## The elastic constant C12 and c-axis phonon-limited resistivity at 300 K of crystals of three elements

We calculated the elastic constant C12 and c-axis phonon-limited resistivity at 300 K for 14 crystals of three elements with PBEsol in the unnamed code. The results are given in the table.

| crystal | C12 (GPa) | c-axis phonon-limited resistivity at 300 K (μΩ cm) |
|---|---|---|
| YPd2Si2 (I4/mmm) | 74.91 | 9.21 |
| AlCu2Ag (P4mm) | 128.54 | 6.12 |
| Zr2HfN3 (P-3m1) | 149.92 | 12.79 |
| Ti2Al5W (P4/mmm) | 138.80 | 53.10 |
| ZrTaC2 (R-3m) | 142.97 | 14.20 |
| TiTaW2 (P4/mmm) | 181.26 | 11.67 |
| PdPtSn2 (P-3m1) | 125.57 | 18.05 |
| CuAgSn2 (P-3m1) | 73.25 | 11.11 |
| V2AlC (R-3m) | 84.55 | 33.98 |
| TaVN (P3m1) | 125.94 | 12.86 |
| SrRhGe3 (I4mm) | 54.80 | 21.20 |
| TaMoN (P3m1) | 149.15 | 26.31 |
| CuAgSn (R-3m) | 79.22 | 18.54 |
| AlCu2Mo3 (P4/mmm) | 128.84 | 54.82 |

At one end of the range stood AlCu2Mo3, with a c-axis phonon-limited resistivity at 300 K of 54.82 μΩ cm, the highest c-axis phonon-limited resistivity at 300 K in the table. At the other end stood AlCu2Ag, with 6.12 μΩ cm. The elastic constant C12 did not follow the c-axis phonon-limited resistivity at 300 K in any clear way here. We split the table into the 4 crystals that contain aluminium and the others. The mean c-axis phonon-limited resistivity at 300 K was 37.01 μΩ cm for the first group and 15.59 μΩ cm for the second.